Summary of formation energy and volume per atom in crystals that contain antimony

This table covers 18 crystals that contain antimony. Their formation energy and volume per atom were calculated in the unnamed code at the r2SCAN level. These results say nothing about whether each crystal can be made, and some are known only on paper.

| crystal | formation energy (eV/atom) | volume per atom (Å³) |
|---|---|---|
| Al2GaInB2Sb6 (C2) | 0.1156 | 26.2 |
| AlB2SbAsP (Cm) | −0.0134 | 17.5 |
| GaSb4As5 (Cm) | −0.0467 | 32.5 |
| Ge2Sb2Te4Se (Cm) | −0.0611 | 31.2 |
| In3Au12Sb (Fmm2) | −0.0847 | 18.7 |
| AlGaInSb3 (Imm2) | −0.2334 | 31.1 |
| V3Sb (Pm-3n) | −0.2786 | 14.7 |
| In6SbAsP4 (Cm) | −0.3360 | 27.6 |
| Cu4Bi3SbS8 (Pm) | −0.3672 | 21.7 |
| Na4Mg4Sb3P (Cm) | −0.4998 | 30.4 |
| Zn3Ga3SbAs2S3 (Cm) | −0.6193 | 22.3 |
| K5Sr2Sb3 (I4/mmm) | −0.7910 | 41.8 |
| Sc2Sb (P4/nmm) | −0.9138 | 23.2 |
| Cu5SbAsO10 (P1) | −0.9460 | 11.9 |
| SrPtSb (P-6m2) | −1.0846 | 27.0 |
| Y4Sb2Se3 (P-43m) | −1.2216 | 36.4 |
| La3Sb2S (P-3m1) | −1.8116 | 31.9 |
| LiSbO3 (R-3) | −1.8235 | 11.3 |

Comparing formation energy with volume per atom across the table reveals no clear pattern. For the 3 crystals that contain aluminium, the mean formation energy is −0.0437 eV/atom, compared with −0.7257 eV/atom for all other entries.